**Crystals that contain oxygen and their formation energy, minimum direct gap and maximum zone-centre phonon frequency without LO shift**

Calculations with PBE in the unnamed code gave the formation energy, minimum direct gap and maximum zone-centre phonon frequency without LO shift of 12 crystals that contain oxygen. The table shows the results. The column for mean atomic mass does not come from the calculations. It is taken from the formula.

| crystal | formation energy (eV/atom) | minimum direct gap (eV) | mean atomic mass (u) | max. phonon at Γ, no LO shift (cm⁻¹) |
|---|---|---|---|---|
| AgAsO3 (C2/c) | -0.8160 | 0.983 | 46 | 850.60 |
| FeSbO3 (R3c) | -1.1999 | 0.958 | 45 | 615.62 |
| KSrLaTeO6 (F-43m) | -1.9248 | 2.285 | 49 | 752.78 |
| TaNbAl2Pb4O12 (I4/mmm) | -2.1444 | 1.239 | 67 | 882.09 |
| SrSnO3 (I4/mcm) | -2.1866 | 1.602 | 51 | 707.64 |
| Sr2NbBiO6 (Amm2) | -2.4194 | 3.397 | 57 | 816.16 |
| BaSrHfPbO6 (Pmm2) | -2.4604 | 1.599 | 71 | 722.24 |
| Ca2TiSnO6 (Pmm2) | -2.5804 | 3.290 | 34 | 751.23 |
| Ta2O5 (Cmmm) | -2.8353 | 2.835 | 63 | 826.72 |
| BaSr2MgSi2O8 (P-3m1) | -2.9757 | 4.961 | 37 | 968.44 |
| LaSc2GaO6 (R3) | -3.0263 | 4.359 | 39 | 636.56 |
| HfTi3O8 (C2/m) | -3.1038 | 1.948 | 38 | 771.00 |

The minimum direct gap tends to fall as the formation energy rises. When the formation energy is higher, the minimum direct gap is mostly smaller. Sr2NbBiO6 and HfTi3O8 break the pattern. The formation energy is -2.4194 eV/atom for Sr2NbBiO6 and -3.1038 eV/atom for HfTi3O8. The minimum direct gap is 3.397 eV for Sr2NbBiO6 and 1.948 eV for HfTi3O8, so that of Sr2NbBiO6 is larger.